# Point defects in crystals that contain silicon and their calculated change in volume per atom and distance to the site's neighbours

For 14 point defects in crystals that contain silicon, the change in volume per atom and distance to the site's neighbours were calculated with PET-OMat-S using UPET, and the results are collected in the table below.

| crystal | crystal structure | defect | change in volume (%) | mean distance to neighbours (Å) |
|---|---|---|---|---|
| SiC | wurtzite | 5.56% N | -0.68 | 1.9157 |
| ZnSiO3 | R32 | 12.5% Ga | 2.14 | 2.0166 |
| Si7SnC8 | R3m | 12.5% N | -1.06 | 2.0679 |
| HfTi2Si3C6 | P31m | 16.7% B | 1.70 | 2.1164 |
| Si7GeC6 | Imm2 | 14.3% In | 7.38 | 2.2361 |
| SiGe2C | Pmm2 | 12.5% P | 3.46 | 2.4163 |
| Co4NiSi10 | C2/m | 12.5% Pt | 2.80 | 2.4740 |
| SiGe7 | Amm2 | Ga-doped, cell of 32 atoms | -0.03 | 2.4806 |
| SiGeSn | P3m1 | 25% As | 0.91 | 2.5122 |
| PtSi | Pnma | 12.5% Cu | -1.14 | 2.6420 |
| W4Si5Ge3 | Amm2 | 25% Mo | -0.13 | 2.6615 |
| W2MoSi4Ge2 | Imm2 | As-doped, cell of 27 atoms | 0.92 | 2.6964 |
| NbSi2 | P6_422 | Ta-doped, cell of 27 atoms | -0.09 | 2.7201 |
| Ti2Pd3Si2 | R3m | 12.5% Ge | -0.11 | 2.8811 |

Of the crystals in the table, Si7GeC6 with 14.3% In has the largest change in volume per atom (7.38 %) and PtSi with 12.5% Cu the smallest (-1.14 %). No clear connection between the distance to the site's neighbours and the change in volume per atom can be discerned in these data.